For 6 crystals of space group P-3m1 that contain silicon we computed the lattice parameter a, density, formation energy and density of states near the Fermi level with SCAN in VASP, and the results are collected in the table.

| crystal | a (Å) | density (g/cm³) | formation energy (eV/atom) | DOS within 0.2 eV of the Fermi level (states/eV per atom) |
|---|---|---|---|---|
| Ir3Si2 | 3.967 | 15.401 | -0.727 | 0.186 |
| Pt3Si2 | 4.054 | 13.687 | -0.666 | 0.345 |
| Ru3Si2 | 3.964 | 8.767 | -0.390 | 0.971 |
| Pd3Si2 | 4.074 | 8.500 | -0.542 | 0.460 |
| SrSi2Pb2 | 4.850 | 6.390 | -0.011 | 0.213 |
| SrAl2Si2 | 4.186 | 2.914 | -0.347 | 0.090 |

The lattice parameter a spans the range from 3.964 Å for Ru3Si2 to 4.850 Å for SrSi2Pb2. Crystals with a larger lattice parameter a tend to have a lower density, though this is not a strict rule.

An example that breaks the trend is Ir3Si2, which has a larger lattice parameter a than Ru3Si2 (3.967 Å and 3.964 Å) but a density that is higher (15.401 g/cm³ and 8.767 g/cm³). With nearly equal lattice parameter a (3.967 Å and 3.964 Å), Ir3Si2 and Ru3Si2 still end up with quite different values of the density, 15.401 g/cm³ and 8.767 g/cm³.